# Computed minimum direct gaps of crystals that contain copper

For 16 crystals that contain copper, I calculated the minimum direct gaps with r2SCAN in GPAW 26.7.0, and the results are in the table below. Keep in mind that the mean atomic mass comes from the formula, not from the calculations.

| crystal | mean atomic mass (u) | minimum direct gap (eV) |
|---|---|---|
| AlInCu2SeS3 (P1) | 56 | 1.0 |
| InCuSeS (Pmm2) | 72 | 0.2 |
| Cu2HgI4 (P-42m) | 119 | 0.7 |
| CdCu2WO4 (I4mm) | 61 | 0.7 |
| TiCu2HgS4 (I-42m) | 63 | 0.6 |
| ScCu3Se3 (R-3) | 68 | 1.1 |
| VCuO4 (Imma) | 30 | 0.8 |
| Cu7AuO4 (P2/m) | 59 | 0.6 |
| CsCuCl2 (P4/nmm) | 67 | 2.1 |
| TiZnCu2Se4 (I-42m) | 70 | 0.8 |
| AlInCu2Te4 (I-4) | 97 | 1.0 |
| KCuTe (P4/nmm) | 77 | 1.0 |
| CsCuO (I4/mmm) | 71 | 1.3 |
| Cu2HgSiTe3Se (Cm) | 102 | 0.3 |
| TlCu7O4 (P2/m) | 59 | 0.8 |
| CuCN (P6mm) | 30 | 1.8 |

In terms of minimum direct gap, the range runs from 0.2 eV for InCuSeS up to 2.1 eV for CsCuCl2. I can't see any clear relation between the mean atomic mass and the minimum direct gap in this table.